# Calculated surface energy and mean nearest-neighbour distance for films with (010) faces

The following table gives surface energy and mean nearest-neighbour distance for 15 films with (010) faces, as calculated by UPET 0.3.1 at the PET-MAD-S 1.6 level.

```
crystal	crystal structure	film	surface energy (J/m²)	mean nearest-neighbour distance (Å)
Ta2Nb3N5(010)	Amm2	7.4 Å	3.5	2.14
Hf2V2CN3(010)	C2/m	6.1 Å	2.7	1.99
WMo3N2(010)	Imm2	8.5 Å	2.2	2.08
Zr4CN(010)	Cmmm	15.3 Å	2.1	2.26
Ti2TaC3(010)	Immm	8.8 Å	1.9	2.13
NiGe(010)	Pnma	5.2 Å	1.5	2.30
TiWO4(010)	Cmmm	3.5 Å	1.3	1.92
GaNiPdAs(010)	Pmn2_1	16.9 Å	1.3	2.40
CuAu(010)	C2/m	5.5 Å	1.3	2.63
RuSb2(010)	Pnnm	16.7 Å	1.3	2.62
Mg2PdPt(010)	C2/m	6.0 Å	1.3	2.61
FeTe2(010)	Pnnm	15.4 Å	0.8	2.51
Ga2InSb3(010)	Imm2	20.2 Å	0.5	2.68
Zn2SeS(010)	Pmc2_1	6.8 Å	0.4	2.34
Cs2HfS3(010)	P2_1/m	3.9 Å	0.2	2.74
```

In most cases, the higher the surface energy, the smaller the mean nearest-neighbour distance. The tendency does not hold for Zr4CN(010) compared with TiWO4(010). Although Zr4CN(010) has the higher surface energy (2.1 J/m², against 1.3 J/m² for TiWO4(010)), its mean nearest-neighbour distance of 2.26 Å is larger than the 1.92 Å of TiWO4(010).